For 12 crystals that contain iron, the table gives the volume per atom and density. These values come from calculations with PET-OMat-S, carried out in UPET 0.3.1.

| crystal | volume per atom (Å³) | density (g/cm³) |
|---|---|---|
| FeNiP (P-62m) | 11.0 | 7.3 |
| Fe3Pd (Cmmm) | 12.8 | 8.9 |
| MnFePt2 (I-4m2) | 14.5 | 14.4 |
| Fe11NiPt4 (Pmmm) | 12.9 | 11.7 |
| CrFeCo2P2 (P-62m) | 11.1 | 7.2 |
| FeCo3Ni3Pd (P-4m2) | 11.5 | 9.3 |
| MnFe2Ni2 (P4/mmm) | 11.2 | 8.4 |
| TaFeO4 (P2/c) | 11.2 | 7.4 |
| Fe3Co2 (Fmmm) | 11.4 | 8.3 |
| MnFeCo2 (Imm2) | 11.6 | 8.1 |
| Fe3Co2Ni (Cmmm) | 11.4 | 8.3 |
| MnFeCoPt (P4mm) | 13.2 | 11.4 |

On the whole, crystals with a higher density also have a larger volume per atom, though the pattern is not without exceptions. The tendency does not always hold. For MnFe2Ni2 the density is 8.4 g/cm³, for MnFeCo2 it is 8.1 g/cm³. The volume per atom of MnFe2Ni2 is 11.2 Å³, which is smaller than the 11.6 Å³ of MnFeCo2. Density is the mean atomic mass divided by the volume per atom. With the mass in u and the volume in Å³, multiplying by 1.6605 gives the density in g/cm³. The largest volume per atom in the table belongs to MnFePt2, at 14.5 Å³, and the smallest to FeNiP, at 11.0 Å³. Among the crystals, 3 contain platinum. Their mean volume per atom is 13.5 Å³, whereas that of the others is 11.5 Å³.